We calculated the gap between filled and empty levels and maximum atomic spin moment of 7 aluminium vacancies with r2SCAN in VASP. The results are collected in the table. Structural relaxation was done separately, with PBE, before these calculations.

\begin{tabular}{lrrrr}
\hline
crystal & crystal structure & defect & gap between filled and empty levels (eV) & max. spin moment of an atom (μB) \\
\hline
Al3InO6 & R3 & Al vacancy (site 2 of 3), cell of 39 atoms & 0.0 & 0.4 \\
AlF3 & ReO3 type & Al vacancy, cell of 31 atoms & 0.2 & 0.4 \\
AlGa2N3 & P3m1 & Al vacancy (site 1 of 2), cell of 35 atoms & 0.3 & 0.5 \\
Al3GaB2N6 & Cm & Al vacancy (site 2 of 3), cell of 35 atoms & 0.3 & 0.6 \\
Al2GaP3 & Cm & Al vacancy (site 4 of 4), cell of 23 atoms & 0.4 & 0.3 \\
ScAlN2 & P-4m2 & Al vacancy, cell of 31 atoms & 0.5 & 0.4 \\
Al5GaN6 & R3 & Al vacancy (site 3 of 3), cell of 47 atoms & 0.9 & 0.5 \\
\hline
\end{tabular}

In this set, the Al vacancy in Al3InO6 has the smallest gap between filled and empty levels, 0.0 eV, and the Al vacancy in Al5GaN6 the largest, 0.9 eV. The maximum atomic spin moment does not follow the gap between filled and empty levels in any clear way here. A mean gap between filled and empty levels of 0.5 eV is found for the 4 crystals that contain nitrogen, against 0.2 eV for the remaining ones.